We calculate the bulk modulus and elastic constant C13 of 10 crystals of four elements with MACE-MPA-0, using MACE 0.3.16, and collect the values in the table below.

| crystal | bulk modulus (GPa) | C13 (GPa) |
|---|---|---|
| TaNbMnCr3 (R3m) | 216.6 | 166 |
| TaSi2SbO8 (I-4m2) | 195.4 | 142 |
| CoNiRuSi6 (P3m1) | 167.7 | 142 |
| Hf2SiSnO8 (I-4m2) | 198.5 | 138 |
| Hf2TiC2N (P3m1) | 265.8 | 135 |
| YSc3AlN5 (R3m) | 191.6 | 85 |
| LaLuSc2O6 (R3) | 113.8 | 51 |
| CaZrSO2 (P4/mmm) | 77.2 | 34 |
| ScNbBr2N2 (P-6m2) | 61.0 | 30 |
| BaGaGeH (P3m1) | 39.5 | 22 |

The bulk modulus and the elastic constant C13 largely go together: a higher bulk modulus usually comes with a higher elastic constant C13. Compared with TaSi2SbO8, Hf2TiC2N has a higher bulk modulus, 265.8 GPa against 195.4 GPa, but an elastic constant C13 that is lower, 135 GPa against 142 GPa. The bulk modulus is highest for Hf2TiC2N, at 265.8 GPa, and lowest for BaGaGeH, at 39.5 GPa.